Table of mean nearest-neighbour distance, work function and surface energy for films that contain aluminium

Each of the 9 films that contain aluminium in this table comes with its mean nearest-neighbour distance, work function and surface energy, as calculated with PBE in VASP.

```
crystal,crystal structure,film,mean nearest-neighbour distance (Å),work function (eV),surface energy (J/m²)
AlNi(110),P2_13,9.8 Å,2.402,4.503,2.084
Al2Ru(110),I4/mmm,4.5 Å,2.582,4.496,1.750
AlFe(110),CsCl type,4.1 Å,2.559,4.376,1.775
Al9Ir2(001),P2_1/c,13.1 Å,2.515,4.366,1.644
AlAu(010),P2_1/m,5.2 Å,2.552,4.269,0.949
TiAl2(010),Cmmm,12.2 Å,2.729,4.246,1.559
AlCu(10-11),R-3m,9.6 Å,2.489,4.154,0.930
AlAg(10-11),R-3m,7.7 Å,2.691,4.063,0.790
EuAl2Si2(11-20),P-3m1,6.3 Å,2.598,3.901,0.978
```

AlNi(110) has the highest surface energy in the table, at 2.084 J/m², and AlAg(10-11) the lowest, at 0.790 J/m². Here work function and surface energy go hand in hand. Where the work function is larger, the surface energy is usually higher too. Compare AlCu(10-11) with EuAl2Si2(11-20). AlCu(10-11) has a larger work function, 4.154 eV against 3.901 eV, and still its surface energy, at 0.930 J/m², is lower than that of EuAl2Si2(11-20), at 0.978 J/m². The work function barely differs between AlAu(010) (4.269 eV) and TiAl2(010) (4.246 eV), but the surface energy clearly does, at 0.949 J/m² and 1.559 J/m².